## Calculated Poisson's ratio, shear modulus and lattice parameter a of crystals of the Cu3Au type

The Poisson's ratio, shear modulus and lattice parameter a given here for 15 crystals of the Cu3Au type are calculated values (PET-OMAD-S, UPET). Mean atomic masses were computed from the formula of each crystal and are not results of the calculations.

| crystal | Poisson's ratio | mean atomic mass (u) | shear modulus (GPa) | a (Å) |
|---|---|---|---|---|
| V3Ag | 0.429 | 65 | 24.36 | 3.8179 |
| Al3Ir | 0.394 | 68 | 44.63 | 3.8522 |
| Ag3Pb | 0.392 | 133 | 17.92 | 4.2590 |
| LaHg3 | 0.364 | 185 | 14.36 | 4.6755 |
| InPt3 | 0.363 | 175 | 61.13 | 3.9914 |
| LiCu3 | 0.326 | 49 | 41.52 | 3.5738 |
| LiLa3 | 0.319 | 106 | 9.48 | 4.9768 |
| Pd3Ir | 0.317 | 128 | 94.40 | 3.8541 |
| Li3Cu | 0.307 | 21 | 11.89 | 3.9049 |
| ScGa3 | 0.285 | 64 | 38.99 | 4.0451 |
| HfIr3 | 0.266 | 189 | 151.48 | 3.9215 |
| TaZn3 | 0.256 | 94 | 74.30 | 3.8668 |
| NbRh3 | 0.256 | 100 | 145.55 | 3.8437 |
| PtIr3 | 0.247 | 193 | 198.55 | 3.8487 |
| VIr3 | 0.230 | 157 | 213.12 | 3.7936 |

For most pairs of crystals in the table, the one with the higher Poisson's ratio has the lower shear modulus. An exception is Al3Ir: its Poisson's ratio is higher than that of Li3Cu (0.394 against 0.307), yet its shear modulus is higher (44.63 GPa against 11.89 GPa). The same deviation occurs for V3Ag relative to LiLa3. The higher Poisson's ratio belongs to V3Ag (0.429 vs. 0.319), but its shear modulus is higher (24.36 GPa vs. 9.48 GPa). Among the listed crystals, the shear modulus is highest for VIr3 (213.12 GPa) and lowest for LiLa3 (9.48 GPa). Although the Poisson's ratio of LiLa3 (0.319) is close to that of Pd3Ir (0.317), their shear modulus differs markedly: 9.48 GPa against 94.40 GPa.